For 12 films with (001) faces we calculated the work function and density of states near the Fermi level with HSE06, using the unnamed plane-wave code. The results are collected in the table below. The structures were not relaxed in this step but had already been optimised with r2SCAN.

```
crystal,crystal structure,film,work function (eV),DOS within 0.2 eV of the Fermi level (states/eV per atom)
V3Cu2(001),I4/mmm,6.9 Å,4.578,0.89
Ta8Au(001),I4/mmm,5.1 Å,3.707,0.85
V4W3(001),I4/mmm,10.6 Å,4.231,0.76
Sr2AlO4(001),I4/mmm,12.4 Å,4.675,0.74
AlPd8(001),I4/mmm,3.9 Å,4.805,0.62
LaRhSi(001),P2_13,6.3 Å,3.314,0.41
CuPSe(001),Pnma,10.7 Å,5.338,0.36
AuO(001),C2/c,7.7 Å,5.902,0.36
InAu3Sb2(001),I4/mmm,8.6 Å,4.594,0.34
Ti2AlO5(001),Cmcm,19.3 Å,3.290,0.34
HfCo4Ge6(001),I-42m,12.8 Å,5.096,0.29
Cu3Sn(001),Pmmn,14.3 Å,4.548,0.27
```

For the crystals in the table, the work function and the density of states near the Fermi level appear to be unrelated. At 0.89 states/eV per atom, the density of states near the Fermi level of V3Cu2(001) is the highest in the set. The lowest value, 0.27 states/eV per atom, belongs to Cu3Sn(001). V3Cu2(001) and InAu3Sb2(001) are almost indistinguishable in work function (4.578 eV against 4.594 eV), yet their density of states near the Fermi level differs substantially, being 0.89 states/eV per atom for V3Cu2(001) and 0.34 states/eV per atom for InAu3Sb2(001).